### Calculated c-axis Drude plasma energy and density of crystals that contain arsenic

Here we list 12 crystals that contain arsenic together with their c-axis Drude plasma energy and density. The values are results of PBEsol calculations that we run in the unnamed code.

```
crystal   structure  c-axis Drude plasma energy (eV)  density (g/cm³)
AsTe2     CdI2 type                            10.32              6.8
NiAs      NiAs type                             6.59              8.0
HfTiAsC      P4/mmm                             5.35              8.7
TaWMoAs3       P3m1                             4.89             11.7
LaAl2As2      P-3m1                             4.25              5.2
Al3AsN2        P3m1                             3.70              3.8
BaNi2As2     I4/mmm                             3.40              7.0
ZrHfAsC        P3m1                             2.57              9.4
NbAs      NiAs type                             2.35              8.0
TaAs        WC type                             2.29             12.5
SrIrAs     P6_3/mmc                             1.94              8.7
NbSiAs       P4/nmm                             1.89              6.8
```

The c-axis Drude plasma energy does not follow the density in any clear way here.